The density and volume per atom of 9 crystals that contain niobium were computed with UPET, using PET-MAD-S 1.6, and are shown in the following table. The mean atomic mass in the table is not a result of the calculations. It follows directly from the formula.

```
crystal     structure  mean atomic mass (u)  density (g/cm³)  volume per atom (Å³)
NbVPC           P-6m2                  46.7              6.3                 12.40
LaNb2AgO7       I-4m2                  49.5              5.6                 14.65
TiNb3Al2C2       P3m1                  50.6              5.9                 14.32
TaNb4CrN6        P3m1                  57.4              9.1                 10.49
Nb5P6        P6_3/mcm                  59.1              5.9                 16.74
TaNb3As4P4         Cm                  73.6              7.1                 17.17
TaNbMoP3         Amm2                  77.1              8.3                 15.34
HfNbMo2          P2/m                 115.8             11.0                 17.48
Nb3Bi           Pm-3n                 121.9             10.6                 19.15
```

There is a tendency for the mean atomic mass to be higher when the density is higher. The tendency does not hold for TaNb4CrN6 and TaNb3As4P4. With 9.1 g/cm³ against 7.1 g/cm³, TaNb4CrN6 has the higher density, but with 57.4 u against 73.6 u, its mean atomic mass is lower. Although the atoms of TaNb3As4P4 are heavier than those of TaNb4CrN6, TaNb3As4P4 is the less dense crystal. This is explained by the space its atoms occupy: the volume per atom is 17.17 Å³ for TaNb3As4P4 and 10.49 Å³ for TaNb4CrN6. Since density is mean atomic mass over volume per atom, the larger volume outweighs the heavier atoms. The highest density in the table belongs to HfNbMo2, at 11.0 g/cm³. The lowest belongs to LaNb2AgO7, at 5.6 g/cm³.